## Sheets that contain tellurium: calculated mean nearest-neighbour distance, minimum direct gap, energy above the bulk and layer spacing

This table gives mean nearest-neighbour distance, minimum direct gap, energy above the bulk and layer spacing for 11 sheets that contain tellurium. The values are not measured. They were calculated with LDA, using VASP.

```
crystal,mean nearest-neighbour distance (Å),minimum direct gap (eV),energy above the bulk (J/m²),layer spacing (Å)
In2TeSe,2.71,0.827,0.17,8.70
ZnPbTe2,2.71,1.227,0.19,8.27
InTe,2.78,1.090,0.17,8.65
SnSb2Te4,3.03,0.275,0.32,13.53
GaIn3Te2Se2,2.61,0.889,0.15,8.51
Sb2Te3,3.01,0.374,0.33,9.90
WTeSe,2.58,0.908,0.25,6.73
GaTe,2.52,1.354,0.17,8.20
PbBi2Te4,3.10,0.491,0.31,13.73
CdPbTe2,2.84,0.859,0.24,8.17
GeBi2Te4,3.00,0.475,0.30,13.50
```

Sb2Te3 has the highest energy above the bulk, 0.33 J/m². GaIn3Te2Se2 has the lowest, 0.15 J/m². When the crystals are compared by energy above the bulk, those with a higher energy above the bulk mostly also have a larger mean nearest-neighbour distance.

The tendency does not hold for WTeSe and InTe. For WTeSe, the energy above the bulk is 0.25 J/m² and the mean nearest-neighbour distance is 2.58 Å. For InTe, they are 0.17 J/m² and 2.78 Å. So WTeSe has the higher energy above the bulk but the smaller mean nearest-neighbour distance. A further exception is Sb2Te3 compared with PbBi2Te4. The energy above the bulk of Sb2Te3 is higher (0.33 J/m² versus 0.31 J/m²), while its mean nearest-neighbour distance is smaller (3.01 Å versus 3.10 Å). The mean energy above the bulk is 0.16 J/m² for the 3 crystals that contain indium and 0.26 J/m² for the crystals that do not.